Computed bulk modulus and formation energy for a set of crystals that contain cadmium

For 17 crystals that contain cadmium, the bulk modulus and formation energy were calculated with PET-OMAD-S, using UPET. The results are gathered in the table below.

```
crystal              bulk modulus (GPa)  formation energy (eV/atom)
Ba3Zn2Cd (P-3m1)                  23.01                      -0.163
HgCdSe2 (P-4m2)                   50.84                      -0.379
CdHgSnSe2S2 (C2)                  26.07                      -0.362
LiCd2Ru (Heusler)                102.01                       0.092
Cd6TeSe3S2 (Cm)                   52.20                      -0.547
Cd3Cu3P4 (P-43m)                  85.34                       0.126
Ca4ZnCdN4 (Cmmm)                  81.84                      -0.719
Cd6HgTe6Se (Cm)                   41.00                      -0.364
Cd4AgAu3Sb4 (P-43m)               75.95                      -0.076
CdGeAs2 (Aem2)                    56.64                      -0.028
ZnCd3TeSe3 (R3m)                  50.44                      -0.522
Li4In2CdPd (R3m)                  51.72                      -0.402
Zn4Cd4TeSe3S4 (Pm)                58.97                      -0.609
Zn2CdHg7Te10 (P1)                 41.85                      -0.207
Cd2SnS3 (I4/mmm)                  70.54                      -0.511
Ti2CdPb (I4/mmm)                  95.55                      -0.017
ZnCdHgTe3 (Cm)                    42.88                      -0.299
```

No clear connection between the bulk modulus and the formation energy can be seen among the crystals listed. The mean bulk modulus is 40.53 GPa for the 5 crystals that contain mercury, and 67.02 GPa for those that do not.